# Values of elastic constant C11, minimum optical phonon frequency and bulk modulus for a set of crystals of space group P-6 that contain nitrogen

The table lists elastic constant C11, minimum optical phonon frequency and bulk modulus for 12 crystals of space group P-6 that contain nitrogen. I calculated every value with MACE-MPA-0, running MACE.

\begin{tabular}{lrrr}
\hline
crystal & C11 (GPa) & min. optical phonon at Γ (cm⁻¹) & bulk modulus (GPa) \\
\hline
Ta2MoN3 & 380.23 & 53.3 & 292 \\
TaMoN2 & 348.33 & 43.7 & 269 \\
ZrTaN2 & 347.64 & 89.5 & 222 \\
TiTaWN3 & 346.02 & 80.2 & 291 \\
TaNbCN & 340.94 & 36.2 & 271 \\
Ta2VN3 & 329.50 & 67.6 & 244 \\
Ti3CrW2N6 & 308.31 & 74.4 & 260 \\
Ge3Sn3N8 & 182.75 & -82.7 & 121 \\
Hf3Si3N8 & 166.26 & -151.3 & 140 \\
Hf3Ge3N8 & 121.07 & -114.6 & 99 \\
Zr3Si3N8 & 107.13 & -211.9 & 101 \\
Si3Pb3N8 & 100.46 & -97.5 & 65 \\
\hline
\end{tabular}

Broadly speaking, a crystal with a higher bulk modulus also has a higher elastic constant C11, but the pattern is not strict. TiTaWN3 and TaMoN2 go the other way. The bulk modulus is 291 GPa for TiTaWN3 and 269 GPa for TaMoN2, so higher for TiTaWN3, but the elastic constant C11 of TiTaWN3 is lower, 346.02 GPa against 348.33 GPa. The table lists phonon frequencies, with imaginary ones written as negative numbers. A negative value therefore tells us the structure is unstable in this form.